# Films with (11-20) faces: mean nearest-neighbour distance and surface energy

The table below lists the mean nearest-neighbour distance and surface energy of 12 films with (11-20) faces, all calculated with PET-MAD-S 1.6 in UPET.

```
crystal            crystal structure    film  mean nearest-neighbour distance (Å)  surface energy (J/m²)
SiC(11-20)                      P3m1   6.2 Å                                 1.70                    2.8
MoSiC2(11-20)                    R3m   7.7 Å                                 1.88                    2.1
AlInSbN(11-20)                   R3m   5.8 Å                                 2.10                    0.5
TiNbC2(11-20)                   R-3m   7.7 Å                                 2.12                    3.7
BeGeAs2(11-20)                   R3m   3.9 Å                                 2.24                    0.7
In2TeC(11-20)                    R3m   3.9 Å                                 2.28                    0.4
Al2GaSbAs2(11-20)               P3m1   6.3 Å                                 2.48                    0.7
Cd3SeS2(11-20)                  P3m1   4.3 Å                                 2.48                    0.3
Hf2AsP(11-20)               P6_3/mmc   5.5 Å                                 2.51                    1.9
In2AsP(11-20)                    R3m  10.6 Å                                 2.56                    0.6
ZnCdTe2(11-20)                   R3m   8.8 Å                                 2.66                    0.3
MgTe(11-20)                 wurtzite  13.7 Å                                 2.76                    0.3
```

The 4 crystals that contain carbon have a mean surface energy of 2.2 J/m², compared with 0.7 J/m² for the rest. A higher surface energy generally goes along with a smaller mean nearest-neighbour distance in this set. Not every pair follows this pattern. Although Hf2AsP(11-20) has a higher surface energy than AlInSbN(11-20), 1.9 J/m² versus 0.5 J/m², its mean nearest-neighbour distance of 2.51 Å is larger than that of AlInSbN(11-20), which is 2.10 Å. The comparison of In2AsP(11-20) with Cd3SeS2(11-20) gives a further case of this kind. With a surface energy of 0.6 J/m², In2AsP(11-20) lies above Cd3SeS2(11-20) at 0.3 J/m², and still its mean nearest-neighbour distance (2.56 Å) is larger than that of Cd3SeS2(11-20) (2.48 Å).